Calculations with DD-r2SCANH+SOC in the unnamed code provide the minimum direct gaps of 14 crystals that contain oxygen, which are set out in the table below. The geometries were not relaxed anew here, but taken from an earlier relaxation with r2SCAN. The mean atomic mass listed in the table is not a result of the calculations but follows directly from the chemical formula.

```
crystal     structure  mean atomic mass (u)  minimum direct gap (eV)
Mg3ZnSi2O8       R-3m                  23.0                     7.76
Mg3ZnGe2O8       R-3m                  29.4                     6.06
TiGeO4         I4_1/a                  30.7                     4.63
Mg3ZnSn2O8       R-3m                  36.0                     4.37
ZrGeO4         I4_1/a                  38.0                     6.84
Sr2NbAlO6       Fm-3m                  39.1                     5.45
Sr2NbGaO6       Fm-3m                  43.4                     5.72
Sr2NbInO6       Fm-3m                  47.9                     6.20
Ca2LaTaO6        C2/m                  49.6                     6.16
Sr2LaNbO6       Fm-3m                  50.3                     5.50
HfGeO4         I4_1/a                  52.5                     7.38
LaYO3           P-6m2                  55.2                     4.89
HfO2         P4_2/nmc                  70.2                     7.22
LaLuO3          P-6m2                  72.4                     4.80
```

The largest minimum direct gap in the table is found for Mg3ZnSi2O8, namely 7.76 eV, and the smallest for Mg3ZnSn2O8, namely 4.37 eV. For the crystals considered here, knowing the minimum direct gap says little about the mean atomic mass, as no consistent relation between them can be seen. A steady decline in the minimum direct gap is found along Mg3ZnSi2O8 7.76 eV, Mg3ZnGe2O8 6.06 eV, Mg3ZnSn2O8 4.37 eV, where one element is exchanged for the next one down its group. Mg3ZnGe2O8 and Ca2LaTaO6 share almost the same minimum direct gap (6.06 eV as against 6.16 eV), and yet the mean atomic mass of Mg3ZnGe2O8, 29.4 u, stands clearly apart from the 49.6 u of Ca2LaTaO6.